This table holds bulk modulus and minimum optical phonon frequency for 9 crystals that contain cerium, all calculated in UPET 0.3.1 at the PET-OMat-S level.

\begin{tabular}{lrr}
\hline
crystal & bulk modulus (GPa) & min. optical phonon at Γ (cm⁻¹) \\
\hline
CeZrNi4 (F-43m) & 130.50 & 85.75 \\
CeCrRu (Imma) & 125.17 & -91.64 \\
CeFeRuP2 (I-4m2) & 123.53 & 125.45 \\
Ce4MnFe3Si4 (P-4m2) & 80.32 & 21.64 \\
LaCeCo2Si2 (P4mm) & 77.09 & 103.92 \\
Ce4Cu2AgAu (Pmmm) & 65.69 & -27.96 \\
Ce4Cu2AuPd (Pmmm) & 64.20 & -43.80 \\
CeMgBiSb (P4/nmm) & 47.75 & 51.20 \\
Ce2Br3Cl3 (Pm) & 26.49 & 65.59 \\
\hline
\end{tabular}

Bulk modulus is highest for CeZrNi4, at 130.50 GPa, and lowest for Ce2Br3Cl3, at 26.49 GPa. In this set, bulk modulus does not follow minimum optical phonon frequency in any clear way. Read a negative number in the phonon table as an imaginary frequency. A mode of this kind shows that the structure is not stable in this arrangement.